**Results for point defects in crystals that contain nickel, change in volume per atom and distance to the site's neighbours**

The table lists the change in volume per atom and distance to the site's neighbours of 8 point defects in crystals that contain nickel. All values were calculated with EAM in LAMMPS 22 Jul 2025.

| crystal | crystal structure | defect | change in volume (%) | mean distance to neighbours (Å) |
|---|---|---|---|---|
| Ni3Pt | R-3m | 16.7% Pd | 4.61 | 2.629 |
| Fe3Co2Ni7 | Pmmm | 14.3% Au | 4.29 | 2.593 |
| Fe3CoNi8 | Pmmm | 12.5% Al | 3.73 | 2.585 |
| Fe3Ni4 | R3m | 16.7% Mo | 3.70 | 2.608 |
| FeNi | P4mm | 12.5% Al | 2.72 | 2.601 |
| ZrNi5 | F-43m | 5% Ag | 2.42 | 2.832 |
| Ni2Pd | Immm | 10% Pt | 1.19 | 2.627 |
| Fe2Co3Ni3 | P4mm | 16.7% Pt | 0.79 | 2.533 |

In this table, no clear relation is seen between distance to the site's neighbours and change in volume per atom. For Ni3Pt with 16.7% Pd, the distance to the site's neighbours is 2.629 Å, and for Ni2Pd with 10% Pt, 2.627 Å. These are nearly the same. The change in volume per atom values, 4.61 % and 1.19 %, are not.